Maximum zone-centre phonon frequency without LO shift and volume per atom of crystals of space group R3m

The table below lists the maximum zone-centre phonon frequency without LO shift and volume per atom of 10 crystals of space group R3m, calculated with SevenNet-0 in SevenNet. Unlike the other columns, the mean atomic mass followed directly from the formula.

```
crystal     max. phonon at Γ, no LO shift (cm⁻¹)  volume per atom (Å³)  mean atomic mass (u)
VBiO3                                        464                  13.5                  61.6
InPbAsSe                                     186                  34.3                 119.0
ScGaHgO4                                     600                  13.0                  54.2
TiBiO3                                       483                  13.1                  61.0
Al4SbAs3                                     328                  25.0                  56.8
Ga2Cd3O6                                     539                  13.8                  52.1
Lu2GaPt8Sb                                   250                  18.4                 175.2
Ti4CrFe2Cu                                   250                  13.5                  52.3
Si6GeSn                                      405                  22.2                  45.0
Ga2O3                                        640                  10.6                  37.5
```

The highest maximum zone-centre phonon frequency without LO shift in the table was found for Ga2O3, at 640 cm⁻¹. The lowest maximum zone-centre phonon frequency without LO shift was that of InPbAsSe, at 186 cm⁻¹. The volume per atom and the maximum zone-centre phonon frequency without LO shift mostly moved in opposite directions: where the volume per atom was larger, the maximum zone-centre phonon frequency without LO shift was usually lower. The trend did not hold for Si6GeSn and Ti4CrFe2Cu: Si6GeSn had the larger volume per atom (22.2 Å³, against 13.5 Å³ for Ti4CrFe2Cu), but its maximum zone-centre phonon frequency without LO shift, 405 cm⁻¹, was higher than that of Ti4CrFe2Cu, 250 cm⁻¹. For the 5 crystals that contain oxygen, the mean maximum zone-centre phonon frequency without LO shift came to 545 cm⁻¹, compared with 284 cm⁻¹ for the others.